## Calculated density of states near the Fermi level and lattice parameter a of crystals of space group P6_3mc

Below you will find 6 crystals of space group P6_3mc, together with their density of states near the Fermi level and lattice parameter a. These numbers were calculated using VASP and AM05. The mean atomic mass is fixed by the formula alone, so it does not depend on the calculations.

\begin{tabular}{lrrr}
\hline
crystal & DOS within 0.2 eV of the Fermi level (states/eV per atom) & mean atomic mass (u) & a (Å) \\
\hline
LuPdGe & 0.560 & 118.01 & 4.3543 \\
TiC & 0.130 & 29.94 & 3.5291 \\
TaSiC2 & 0.338 & 58.26 & 3.1999 \\
NbSiC2 & 0.409 & 36.25 & 3.1993 \\
RuWCN & 0.643 & 77.73 & 2.8594 \\
CrRuCN & 0.664 & 44.77 & 2.7657 \\
\hline
\end{tabular}

The lattice parameter a and the density of states near the Fermi level tend to move in opposite directions in this table, although not without exception. Compare LuPdGe with TaSiC2. Although LuPdGe has the larger lattice parameter a of the two (4.3543 Å and 3.1999 Å), its density of states near the Fermi level of 0.560 states/eV per atom is higher than the 0.338 states/eV per atom of TaSiC2. The density of states near the Fermi level ranges from 0.130 states/eV per atom for TiC up to 0.664 states/eV per atom for CrRuCN.